Using PySCF 2.15.1 with PBEsol, I calculated the band gaps of 10 crystals of space group Pmmm, and these are the values. The mean atomic mass is taken from the formula and is not an output of the calculations.

\begin{tabular}{lrr}
\hline
crystal & band gap (eV) & mean atomic mass (u) \\
\hline
Sc2AlGaN4 & 0.42 & 30.3 \\
YSc2GaN4 & 0.45 & 38.1 \\
Sc2GaInN4 & 0.17 & 41.3 \\
LiYZnP2 & 0.00 & 44.6 \\
LiLaVAs2 & 0.00 & 69.3 \\
LiYAuP2 & 0.00 & 71.0 \\
FeCoNiPt & 0.00 & 92.1 \\
Cs2Pb2Br3Cl3 & 1.33 & 102.6 \\
Ca2Sn5Pb & 0.00 & 110.1 \\
Cs2Pb2I3Cl3 & 1.17 & 116.7 \\
\hline
\end{tabular}

Averaged over the 3 crystals that contain lead, the band gap is 0.83 eV, against 0.15 eV for the rest. The band gap and the mean atomic mass do not appear to be related in any clear way here.

Whether every crystal here can be made is not something these calculations show. Some of them exist only on paper.